### Comparing crystals of three elements by effective hole mass and band gap

Each of the 10 crystals of three elements in this table comes with its effective hole mass and band gap, as calculated with LDA in CP2K. The atomic positions and cell shapes come from an earlier relaxation with rev-vdW-DF2.

<table>
<tr><th>crystal</th><th>hole mass (mₑ)</th><th>band gap (eV)</th></tr>
<tr><td>Al3B5As8 (Pmm2)</td><td>0.42</td><td>0.566</td></tr>
<tr><td>Sc2Ge2Te5 (P-3m1)</td><td>0.64</td><td>0.605</td></tr>
<tr><td>Al3B5P8 (Pmm2)</td><td>0.46</td><td>0.637</td></tr>
<tr><td>Ge4Se3S (Pmc2_1)</td><td>0.35</td><td>0.682</td></tr>
<tr><td>NiH2O2 (P-3m1)</td><td>1.29</td><td>0.861</td></tr>
<tr><td>CdSnO2 (Aem2)</td><td>1.12</td><td>0.945</td></tr>
<tr><td>GeSn3O4 (Cm)</td><td>0.95</td><td>1.271</td></tr>
<tr><td>GeSnO2 (Cm)</td><td>1.05</td><td>1.490</td></tr>
<tr><td>MgGeO2 (Cmc2_1)</td><td>0.96</td><td>1.668</td></tr>
<tr><td>Pb3P2O8 (R-3m)</td><td>1.76</td><td>3.046</td></tr>
</table>

Crystals with a larger band gap tend to have a larger effective hole mass as well, though not in every case. The trend does not hold for MgGeO2 and NiH2O2. With 1.668 eV against 0.861 eV, MgGeO2 is the one whose band gap is larger, but its effective hole mass is smaller (0.96 mₑ against 1.29 mₑ). The comparison of Ge4Se3S with Sc2Ge2Te5 also goes against the trend. The band gap of Ge4Se3S is larger (0.682 eV versus 0.605 eV), while its effective hole mass (0.35 mₑ) is smaller than that of Sc2Ge2Te5 (0.64 mₑ). Of all the crystals here, Pb3P2O8 has the largest band gap (3.046 eV) and Al3B5As8 the smallest (0.566 eV). Among the 6 crystals that contain oxygen, the mean band gap is 1.547 eV. The remaining crystals average 0.623 eV.